**Crystals of space group Pnnm: volume per atom, lattice parameter b and density**

Calculations with revPBE in SIESTA provided the volume per atom, lattice parameter b and density of 8 crystals of space group Pnnm, which are summarized in the table below. Note on the table: the mean atomic mass follows from the formula and is not an output of the calculations.

| crystal | volume per atom (Å³) | b (Å) | density (g/cm³) | mean atomic mass (u) |
|---|---|---|---|---|
| NiPb2 | 24.91 | 6.61 | 10.514 | 157.70 |
| NiSb2 | 22.30 | 6.44 | 7.500 | 100.74 |
| CuS2 | 17.29 | 5.91 | 4.086 | 42.56 |
| NiAs2 | 17.37 | 5.90 | 6.646 | 69.51 |
| RuS2 | 15.88 | 5.71 | 5.759 | 55.06 |
| IrS2 | 17.09 | 5.70 | 8.303 | 85.45 |
| PtS2 | 18.57 | 5.61 | 7.728 | 86.40 |
| NiP2 | 14.27 | 5.53 | 4.679 | 40.21 |

Among these crystals, NiPb2 has the largest lattice parameter b (6.61 Å), while NiP2 has the smallest (5.53 Å). When the crystals are compared pairwise, the one with the larger volume per atom mostly has the larger lattice parameter b too. An exception is found in PtS2 and CuS2. The volume per atom is 18.57 Å³ for PtS2 and 17.29 Å³ for CuS2, so PtS2 has the larger volume per atom, while its lattice parameter b, 5.61 Å, is smaller than that of CuS2, 5.91 Å.